The density of states near the Fermi level and maximum shift of a host atom shown here for 14 point defects in crystals that contain manganese were not measured but calculated, with PBEsol as implemented in VASP 6.6.1.

```
crystal     crystal structure                                                                             defect  DOS within 0.4 eV of the Fermi level (states/eV per atom)  max. shift of a host atom (Å)
Mn2Cu2SbAs               P4mm                                                       As vacancy, cell of 23 atoms                                                        0.5                           1.98
MnFeNi                   P3m1                                                       Fe vacancy, cell of 26 atoms                                                        1.5                           0.05
MnPd                CsCl type                                                       Mn vacancy, cell of 31 atoms                                                        0.6                           0.08
TaMnB4                    R3m  B vacancy (site 2 of 4), +1% biaxial strain in the (0001) plane, cell of 23 atoms                                                        0.4                           0.19
MnCoNi6                P4/mmm                                                Ni-on-Co antisite, cell of 32 atoms                                                        1.3                           0.01
MnAlGe                 P4/nmm                                                       Mn vacancy, cell of 23 atoms                                                        0.5                           0.11
MnNi2Sb               Heusler                                                       Sb vacancy, cell of 31 atoms                                                        0.6                           0.20
LiMnAs                 P4/nmm                                                Mn-on-As antisite, cell of 24 atoms                                                        0.5                           0.08
MnCrO4                   Cmmm                                                       Mn vacancy, cell of 23 atoms                                                        0.4                           0.27
CaMnSi                 P4/nmm                                                       Si vacancy, cell of 23 atoms                                                        0.8                           0.07
TaMnAl10                 P312                                         Al vacancy (site 4 of 5), cell of 35 atoms                                                        0.4                           0.18
KMnAs                  P4/nmm                                                As-on-Mn antisite, cell of 24 atoms                                                        0.3                           0.23
Mn2As                  P4/nmm                                        Mn vacancy (13-fold site), cell of 23 atoms                                                        0.7                           0.08
MnInO3               P6_3/mmc                                          O vacancy (3-fold site), cell of 29 atoms                                                        0.2                           0.10
```

On the whole, the density of states near the Fermi level decreased as the maximum shift of a host atom increased, so that crystals with a larger maximum shift of a host atom mostly had a lower density of states near the Fermi level. An exception to this tendency was the As vacancy in Mn2Cu2SbAs: its maximum shift of a host atom was larger than that of the O vacancy in MnInO3 (1.98 Å against 0.10 Å), yet its density of states near the Fermi level was higher (0.5 states/eV per atom against 0.2 states/eV per atom).